Calculated maximum atomic spin moment and defect formation energy for point defects in crystals that contain potassium

All values in the table come from PBE calculations in the unnamed code, and they cover the maximum atomic spin moment and defect formation energy of 11 point defects in crystals that contain potassium.

| crystal | crystal structure | defect | max. spin moment of an atom (μB) | defect formation energy (eV) |
|---|---|---|---|---|
| K2MnPI | Ima2 | P-on-Mn antisite, cell of 30 atoms | 4.0 | -0.3 |
| KCrP2S7 | C2 | P-on-S antisite (site 3 of 4), cell of 33 atoms | 2.6 | 1.5 |
| KCrO2 | C2/m | H interstitial, cell of 33 atoms | 2.5 | 2.0 |
| KBa3Ru2O9 | P6_3/mmc | Ru vacancy, cell of 29 atoms | 1.1 | 7.9 |
| KNaH2S2 | Pm | H vacancy (site 2 of 2), cell of 35 atoms | 0.6 | 1.5 |
| KBrO3 | R3m | Br interstitial, cell of 46 atoms | 0.4 | 1.6 |
| K5Te3 | I4/m | K vacancy (6-fold site), cell of 31 atoms | 0.2 | 1.6 |
| K4ZnAs2 | R-3m | As-on-Zn antisite, cell of 28 atoms | 0.2 | 0.7 |
| KSn2Cl5 | I4/mcm | Cl vacancy (1-fold site), cell of 31 atoms | 0.1 | 2.7 |
| K2GeAs2 | Ibam | As vacancy, cell of 29 atoms | 0.1 | 1.4 |
| KBa4Sb3O | I4/mcm | Ba interstitial, cell of 37 atoms | 0.1 | 1.4 |

No clear link shows up between the maximum atomic spin moment and the defect formation energy in this set. The defect energies are for neutral defects, with atoms exchanged with the pure elements.